### Values of transverse speed of sound and longitudinal speed of sound in crystals that contain sulfur

Calculations with PET-OMAD-S, run in UPET, provide the transverse speed of sound and longitudinal speed of sound of the 12 crystals that contain sulfur below. The formula of each crystal fixes its mean atomic mass, so this column is not a calculated result. The calculations leave open whether all of these crystals can be made, and some of them exist only on paper.

```
crystal               mean atomic mass (u)  transverse speed of sound (km/s)  longitudinal speed of sound (km/s)
ScS (NiAs type)                       38.5                               3.9                                 6.8
Zn2Cu4SiGeS8 (C2)                     46.4                               2.8                                 5.5
Mg2Cd2SeS3 (Cm)                       56.1                               2.0                                 4.5
W2S5O (I4/mmm)                        68.0                               2.9                                 5.9
CdS (zinc blende)                     72.2                               1.8                                 4.1
ZnHgSiSe2S2 (C2)                      73.7                               2.0                                 3.5
MgHg2S3 (I-4m2)                       86.9                               1.6                                 3.6
Cd6TeSe3S2 (C2)                       91.9                               1.7                                 3.6
Cd3Hg3TeSe2S3 (P31m)                 110.1                               1.4                                 3.3
Pb7SeS6 (C2/m)                       123.0                               1.8                                 3.3
Pb4Se3S (Pm-3m)                      137.2                               1.7                                 3.1
Pb4Te3S (Pm-3m)                      155.5                               1.6                                 3.0
```

Crystals with a higher transverse speed of sound tend to have a lower mean atomic mass, though not in every case. Compared with MgHg2S3, Pb7SeS6 has a higher transverse speed of sound (1.8 km/s against 1.6 km/s) and still a mean atomic mass that is higher (123.0 u against 86.9 u).